## Results for crystals of space group R3m: refractive index, effective electron mass and static permittivity

Calculated refractive index, effective electron mass and static permittivity (method r2SCAN+D3(BJ)-ATM, code unnamed) are tabulated for 10 crystals of space group R3m.

| crystal | long-wavelength refractive index | electron mass (mₑ) | static relative permittivity |
|---|---|---|---|
| KClO3 | 1.554 | 1.05 | 5.3 |
| K2BrClO6 | 1.607 | 0.89 | 5.8 |
| KBrO3 | 1.679 | 0.65 | 6.2 |
| Mg3ZnSiSnO8 | 1.841 | 0.33 | 10.4 |
| MgZnO2 | 1.862 | 0.28 | 7.0 |
| MgZn3SiSnO8 | 1.962 | 0.29 | 12.9 |
| CsKNb2O6 | 2.158 | 1.37 | 17.7 |
| RbKNb2O6 | 2.201 | 0.88 | 27.7 |
| KNaNb2O6 | 2.206 | 0.74 | 60.5 |
| MoTeSe | 3.803 | 0.61 | 15.3 |

A higher static permittivity mostly goes with a higher refractive index. RbKNb2O6 and MoTeSe do not follow this: RbKNb2O6 has the higher static permittivity (27.7 against 15.3), but its refractive index is lower (2.201 against 3.803).